For 11 carbon vacancies, the table gives the density of states near the Fermi level and maximum shift of a host atom as calculated with r2SCAN. The calculations were run in VASP 6.6.1.

| crystal | crystal structure | defect | DOS within 0.4 eV of the Fermi level (states/eV per atom) | max. shift of a host atom (Å) |
|---|---|---|---|---|
| SiC | Imm2 | C vacancy (site 2 of 3), cell of 29 atoms | 0.119 | 0.90 |
| Si3Ge3C2 | P3m1 | C vacancy (next to 3 Ge and 1 Si), cell of 31 atoms | 0.136 | 0.70 |
| ZrTa2C3 | I4/mmm | C vacancy (next to 2 Ta and 4 Zr), cell of 29 atoms | 0.284 | 0.17 |
| Nb2CN | Imm2 | C vacancy, cell of 31 atoms | 0.467 | 0.04 |
| Hf2NbCN2 | P3m1 | C vacancy, cell of 23 atoms | 0.308 | 0.07 |
| TaNbC | P3m1 | C vacancy, cell of 26 atoms | 0.426 | 0.05 |
| SiGe2C | P3m1 | C vacancy, cell of 35 atoms | 0.143 | 1.55 |
| Zr2CS | P6_3/mmc | C vacancy, cell of 31 atoms | 0.331 | 0.08 |
| MoSiC2 | P-4m2 | C vacancy, cell of 31 atoms | 0.574 | 0.36 |
| Ta2NbC3 | P-3m1 | C vacancy (next to 6 Ta), cell of 23 atoms | 0.349 | 0.04 |
| HfWC | P3m1 | C vacancy, cell of 26 atoms | 0.415 | 0.07 |

Taken together, the 4 crystals in the table that contain silicon have a mean maximum shift of a host atom of 0.88 Å. For the other crystals, the mean is 0.07 Å. Across most of the table, the crystals with a larger maximum shift of a host atom are the ones with a lower density of states near the Fermi level. One exception is the C vacancy in MoSiC2 compared with the C vacancy in Ta2NbC3: its maximum shift of a host atom is larger, 0.36 Å against 0.04 Å, but its density of states near the Fermi level of 0.574 states/eV per atom is higher than the 0.349 states/eV per atom of the C vacancy in Ta2NbC3.